### Maximum gap near the Fermi level and maximum atomic spin moment in point defects in crystals that contain barium from calculations

I calculated the maximum gap near the Fermi level and maximum atomic spin moment of 11 point defects in crystals that contain barium with LDA. The program used was SIESTA. The results are collected in the table. The crystal structures had been relaxed with r2SCAN before these calculations.

| crystal | crystal structure | defect | max. gap near the Fermi level (eV) | max. spin moment of an atom (μB) |
|---|---|---|---|---|
| BaWO4 | I4_1/a | Nb-doped, cell of 24 atoms | 4.34 | 0.22 |
| BaBrF | P4/nmm | Se-doped, cell of 24 atoms | 4.24 | 0.79 |
| Ba3SiO5 | I4/mcm | B-doped, cell of 72 atoms | 3.56 | 0.09 |
| Ba3V2O8 | R-3m | Zr-doped, cell of 26 atoms | 3.13 | 0.38 |
| BaAl2O4 | P6_322 | P-doped, cell of 42 atoms | 2.70 | 0.74 |
| Ba2CaWO6 | I4/m | Ba vacancy, cell of 29 atoms | 2.62 | 0.41 |
| Ba4Zr3SnO12 | P4/mmm | Zr vacancy (site 1 of 2), cell of 39 atoms | 2.30 | 0.54 |
| Ba3MgNb2O9 | P-3m1 | O vacancy (next to 2 Nb), cell of 29 atoms | 2.00 | 0.02 |
| Ba2TaBiO6 | R-3 | W-doped, cell of 40 atoms | 1.96 | 0.55 |
| Ba2ZnMoO6 | Fm-3m | Mo vacancy, cell of 39 atoms | 1.88 | 0.22 |
| Ba2ZnN2 | I4/mmm | O interstitial, cell of 26 atoms | 0.48 | 0.31 |

The maximum gap near the Fermi level ranges from 0.48 eV for the O interstitial in Ba2ZnN2 to 4.34 eV for Nb-doped BaWO4. In this table, the maximum gap near the Fermi level and the maximum atomic spin moment are not clearly related.